We calculated the change in volume per atom, distance to the site's neighbours and maximum atomic spin moment of 11 point defects in crystals that contain sulfur. The calculations used r2SCAN and were run in the unnamed plane-wave code.

| crystal | crystal structure | defect | change in volume (%) | mean distance to neighbours (Å) | max. spin moment of an atom (μB) |
|---|---|---|---|---|---|
| Zn2AlCuS4 | I-42m | Pb-doped, cell of 40 atoms | 2.8 | 2.6612 | 0.131 |
| Na2SO4 | Fddd | F-doped, cell of 28 atoms | 3.0 | 2.1503 | 0.137 |
| Cu3PS4 | Pmn2_1 | 3.12% Sb | 1.3 | 2.4790 | 0.166 |
| Y4Te4SeS | Imm2 | Bi-doped, cell of 30 atoms | 0.5 | 3.2025 | 0.241 |
| Al4SeC2S | I-4 | Sb-doped, cell of 64 atoms | 1.0 | 2.5808 | 0.250 |
| MgHgS2 | Cm | Cu-doped, cell of 32 atoms | −1.6 | 2.3070 | 0.414 |
| Hg3S2Cl2 | I2_13 | 25% Se | −0.6 | 2.7809 | 0.471 |
| Cu2SiS3 | Cc | 25% V | 1.1 | 2.2630 | 1.312 |
| CuInS2 | I-42d | Ni-doped, cell of 40 atoms | −2.1 | 2.2610 | 1.346 |
| ZnS | P6_3mc | Ti-doped, cell of 48 atoms | 0.8 | 2.4367 | 1.489 |
| CsFeS2 | Immm | N-doped, cell of 32 atoms | −2.1 | 1.7576 | 3.298 |

As a tendency, the maximum atomic spin moment is smaller in crystals whose change in volume per atom is larger. An exception to the trend: Cu2SiS3 with 25% V has a larger change in volume per atom than Bi-doped Y4Te4SeS (1.1 % against 0.5 %), but a larger maximum atomic spin moment (1.312 μB against 0.241 μB). Likewise, Ti-doped ZnS and Cu-doped MgHgS2 run against the tendency. For Ti-doped ZnS, the change in volume per atom is 0.8 % and the maximum atomic spin moment is 1.489 μB. For Cu-doped MgHgS2, the values are −1.6 % and 0.414 μB. So Ti-doped ZnS has the larger change in volume per atom but the larger maximum atomic spin moment.